### Work function, density of states near the Fermi level and surface energy of films with (001) faces

We collect here the work function, density of states near the Fermi level and surface energy of 10 films with (001) faces. Each value was computed with LDA using Quantum ESPRESSO 7.5.

| crystal | crystal structure | film | work function (eV) | DOS within 0.2 eV of the Fermi level (states/eV per atom) | surface energy (J/m²) |
|---|---|---|---|---|---|
| HfSi(001) | Pnma | 5.2 Å | 4.384 | 0.90 | 2.674 |
| VO2(001) | rutile | 6.8 Å | 4.709 | 0.66 | 1.669 |
| WSiGe(001) | Cmcm | 11.5 Å | 4.621 | 0.61 | 2.307 |
| YTiO3(001) | Pnma | 10.4 Å | 3.336 | 0.59 | 1.548 |
| ZrHf2C3(001) | Immm | 4.9 Å | 3.956 | 0.52 | 4.181 |
| Ba2IrO4(001) | I4/mmm | 13.1 Å | 2.356 | 0.49 | 0.559 |
| PdSe2(001) | Pa-3 | 12.2 Å | 5.086 | 0.46 | 0.462 |
| HfN(001) | rock salt | 8.9 Å | 2.557 | 0.45 | 1.964 |
| TiAl2(001) | I4_1/amd | 6.0 Å | 4.474 | 0.42 | 1.841 |
| HfC(001) | rock salt | 11.4 Å | 4.486 | 0.15 | 2.112 |

Of the crystals listed, HfSi(001) has the highest density of states near the Fermi level, at 0.90 states/eV per atom. The lowest density of states near the Fermi level belongs to HfC(001), at 0.15 states/eV per atom. Within this table, the density of states near the Fermi level and the surface energy show no evident correlation.